# A table of density of states near the Fermi level and density for crystals of space group Amm2

Here we look at 13 crystals of space group Amm2. Their density of states near the Fermi level and density, given in the table, come from calculations with PBEsol carried out in GPAW 26.7.0.

| crystal | DOS within 0.2 eV of the Fermi level (states/eV per atom) | density (g/cm³) |
|---|---|---|
| Ta2Co5Ir | 0.87 | 14.413 |
| WMoSi2Ge2 | 0.14 | 9.432 |
| TaWMoP3 | 0.42 | 10.454 |
| TiAl2CoNi2 | 0.65 | 6.348 |
| TiWO5 | 0.09 | 5.728 |
| CuAuPt4Sn2 | 0.36 | 16.399 |
| FeCo | 0.92 | 8.641 |
| Cu5AuSn2 | 0.26 | 10.539 |
| ZnCd5BiAsP2 | 0.10 | 6.614 |
| TiTaAl4 | 0.42 | 5.932 |
| TaAl2CoNi2 | 0.56 | 9.040 |
| Ca2AgSn | 0.48 | 4.686 |
| Li4SiPbP4 | 0.23 | 3.488 |

The density of states near the Fermi level ranges from 0.09 states/eV per atom for TiWO5 up to 0.92 states/eV per atom for FeCo. No clear connection between the density of states near the Fermi level and the density can be read from these values.